## Net spin moment per atom and formation energy of crystals of space group Cmmm

For 9 crystals of space group Cmmm, net spin moment per atom and formation energy were calculated with PBEsol in VASP and are tabulated below.

| crystal | net moment per atom (μB) | formation energy (eV/atom) |
|---|---|---|
| Mg3CoF8 | 0.2 | -3.083 |
| MnCrF4 | 0.2 | -2.177 |
| TaFeSe2O2 | 0.0 | -1.191 |
| AlFe2B2 | 0.5 | -0.459 |
| TaVCo6 | 0.5 | -0.152 |
| Fe5Ni | 1.9 | 0.016 |
| Mn3Co2Ni | 2.1 | 0.033 |
| Co3Cu | 1.2 | 0.123 |
| Fe3Cu | 1.7 | 0.149 |

The formation energy is highest for Fe3Cu, at 0.149 eV/atom, and lowest for Mg3CoF8, at -3.083 eV/atom. A higher formation energy tends to go with a larger net spin moment per atom.

Compared with Fe5Ni, Co3Cu has a higher formation energy, 0.123 eV/atom against 0.016 eV/atom, but a smaller net spin moment per atom, 1.2 μB against 1.9 μB. The trend also fails for Fe3Cu versus Mn3Co2Ni, where the higher formation energy of Fe3Cu (0.149 eV/atom vs. 0.033 eV/atom) is accompanied by a smaller net spin moment per atom (1.7 μB vs. 2.1 μB).